### Calculated maximum atomic spin moment and density of states near the Fermi level for films with (110) faces that contain nickel

The following 10 films with (110) faces that contain nickel were calculated with LDA in FLEUR. The table gives their maximum atomic spin moment and density of states near the Fermi level. Geometries come from a prior relaxation with PBEsol.

| crystal | crystal structure | film | max. spin moment of an atom (μB) | DOS within 0.2 eV of the Fermi level (states/eV per atom) |
|---|---|---|---|---|
| NiRh2(110) | – | 8 Å, Ni at the surface | 0.52 | 1.9 |
| Ni4AuPt(110) | – | 8 Å, Au at the surface | 0.66 | 1.7 |
| NiPt(110) | P4/mmm | 3.8 Å | 0.67 | 1.8 |
| CoNiCu2(110) | Pmmm | 8.1 Å | 1.64 | 1.2 |
| Co5Ni2(110) | – | 9 Å, Ni at the surface | 1.66 | 1.3 |
| CoNi(110) | P4/mmm | 5.1 Å | 1.84 | 1.6 |
| Fe5Ni2(110) | – | 14 Å, Ni at the surface | 2.36 | 1.1 |
| Fe2CoNi(110) | P4/mmm | 8.1 Å | 2.80 | 0.9 |
| FeNi(110) | P4/mmm | 8.7 Å | 2.81 | 1.0 |
| Al5Fe2Ni7(110) | – | 14 Å, Fe at the surface | 2.86 | 0.7 |

Al5Fe2Ni7(110) shows the largest maximum atomic spin moment in the table (2.86 μB). The smallest maximum atomic spin moment belongs to NiRh2(110) (0.52 μB). There is an inverse tendency: where the maximum atomic spin moment is larger, the density of states near the Fermi level is usually lower. CoNi(110) is an exception to this: its maximum atomic spin moment is larger than that of CoNiCu2(110) (1.84 μB against 1.64 μB), yet its density of states near the Fermi level is higher (1.6 states/eV per atom against 1.2 states/eV per atom). Splitting the table, the 4 crystals that contain iron give a mean maximum atomic spin moment of 2.71 μB and the others a mean of 1.17 μB.